We calculated the band gaps of 10 crystals that contain indium with LDA, using Quantum ESPRESSO, and collected the results in the table below. Prior to these calculations, the structures were relaxed with PBE. Unlike the other columns, the mean atomic mass was derived from the formula rather than calculated.

\begin{tabular}{lrr}
\hline
crystal & band gap (eV) & mean atomic mass (u) \\
\hline
In5As2P3 (I-4m2) & 0.0 & 81.7 \\
Sc3InN4 (C2/m) & 0.9 & 38.2 \\
In2SbAs (P-4m2) & 0.0 & 106.6 \\
In5As2P3 (R3m) & 0.0 & 81.7 \\
MgGaInO4 (Imma) & 2.0 & 39.0 \\
Al3InO6 (Cm) & 3.0 & 29.2 \\
AlInO3 (C2/m) & 2.2 & 38.0 \\
In2Ni3Cu3 (R-3m) & 0.0 & 74.5 \\
GaInAsP (Pmm2) & 0.0 & 72.6 \\
YScInN3 (P3m1) & 1.1 & 48.5 \\
\hline
\end{tabular}

Crystals with a larger band gap mostly showed a lower mean atomic mass. The comparison of MgGaInO4 with Sc3InN4 ran counter to this: a band gap of 2.0 eV against 0.9 eV came with a mean atomic mass of 39.0 u against 38.2 u, so the mean atomic mass of MgGaInO4 was higher. Averaged over the 3 crystals that contain oxygen, the band gap was 2.4 eV. The remaining crystals averaged 0.3 eV.